A table of Drude plasma energy, phonon-limited resistivity at 300 K and density of states near the Fermi level for crystals that contain nitrogen

The table below lists the Drude plasma energy, phonon-limited resistivity at 300 K and density of states near the Fermi level of 10 crystals that contain nitrogen, calculated with PBEsol in the unnamed code.

| crystal | structure | Drude plasma energy (eV) | resistivity from phonons at 300 K (μΩ cm) | DOS within 0.2 eV of the Fermi level (states/eV per atom) |
|---|---|---|---|---|
| Hf2N | Pnnm | 3.95 | 28.0 | 0.4 |
| Zr2N | Pnnm | 4.01 | 23.1 | 0.5 |
| TaNb2CN2 | Amm2 | 3.66 | 22.7 | 0.4 |
| Ti2N | rutile | 3.95 | 20.9 | 0.5 |
| Sc2TiN3 | P-3m1 | 4.52 | 20.0 | 0.2 |
| TiN | NiAs type | 4.61 | 18.5 | 0.4 |
| TiN | P6_3/mmc | 5.64 | 17.4 | 0.5 |
| TiVN | P4/nmm | 4.83 | 15.0 | 0.5 |
| Zr3CN2 | P-3m1 | 7.21 | 13.5 | 0.3 |
| Hf3CN2 | P-3m1 | 7.63 | 12.1 | 0.3 |

- In most cases a crystal with a higher phonon-limited resistivity at 300 K than another has a lower Drude plasma energy.
- Not every pair follows this. For Hf2N and TaNb2CN2 the phonon-limited resistivity at 300 K is 28.0 μΩ cm and 22.7 μΩ cm, and the Drude plasma energy is 3.95 eV and 3.66 eV, so Hf2N has the higher phonon-limited resistivity at 300 K but the higher Drude plasma energy.
- The 3 crystals that contain carbon have a mean Drude plasma energy of 6.17 eV, the others one of 4.50 eV.
- The highest Drude plasma energy in the table belongs to Hf3CN2 (7.63 eV), the lowest to TaNb2CN2 (3.66 eV).